Effective hole mass and band gap of crystals that contain phosphorus: Calculated Values

Calculated with PBE+D3 in VASP, the effective hole mass and band gap of 7 crystals that contain phosphorus are collected in the table below. Before these calculations, all structures had been relaxed with PBEsol.

| crystal | structure | hole mass (mₑ) | band gap (eV) |
|---|---|---|---|
| Si3P4 | P31c | 1.538 | 0.768 |
| Al2PBr | Pmn2_1 | 1.367 | 1.345 |
| Sr3PCl3 | Pm-3m | 0.405 | 1.548 |
| Al3As2P | I-4m2 | 0.275 | 1.454 |
| Al4AsP3 | Amm2 | 0.311 | 1.331 |
| SnPI | Cm | 0.629 | 0.467 |
| AlIn4As3P2 | I-4m2 | 0.090 | 0.458 |

No clear link between the effective hole mass and the band gap appears in these data. The band gap ranges from 0.458 eV for AlIn4As3P2 to 1.548 eV for Sr3PCl3.